Formation energy, volume per atom and maximum atomic spin moment for a set of crystals of three elements

Here we give the formation energy, volume per atom and maximum atomic spin moment of 9 crystals of three elements. The values come from PBE+U calculations in VASP. Note one point about the mean atomic mass. It is taken from the formula, not calculated.

| crystal | structure | formation energy (eV/atom) | mean atomic mass (u) | volume per atom (Å³) | max. spin moment of an atom (μB) |
|---|---|---|---|---|---|
| V2BeO4 | P2_1/c | -2.70 | 24.98 | 9.87 | 1.9 |
| Sr4V2O9 | P6_3/m | -2.96 | 39.76 | 14.97 | 0.0 |
| Gd2AuSi3 | Fmmm | -0.76 | 99.29 | 20.44 | 6.9 |
| Ta4Fe3O13 | Cm | -2.68 | 54.97 | 14.94 | 3.7 |
| NbNi5O8 | C2/m | -1.58 | 36.74 | 11.06 | 1.8 |
| Gd3Cu11B4 | P6/mmm | -0.01 | 67.44 | 13.42 | 7.0 |
| EuIn2Co9 | P4/mbm | 0.05 | 76.00 | 14.08 | 6.7 |
| Cr9Ag2O19 | C2/m | -1.77 | 32.92 | 11.59 | 2.8 |
| CsNiF3 | P6_3/mmc | -2.64 | 49.72 | 18.38 | 1.8 |

Crystals with a higher formation energy mostly have a larger maximum atomic spin moment as well. There are exceptions. Compare NbNi5O8 and Ta4Fe3O13: formation energy -1.58 eV/atom and -2.68 eV/atom, maximum atomic spin moment 1.8 μB and 3.7 μB. Here the crystal with the higher formation energy has the smaller maximum atomic spin moment, against the trend. Gd3Cu11B4 has the largest maximum atomic spin moment in the table, 7.0 μB. Sr4V2O9 has the smallest, 0.0 μB.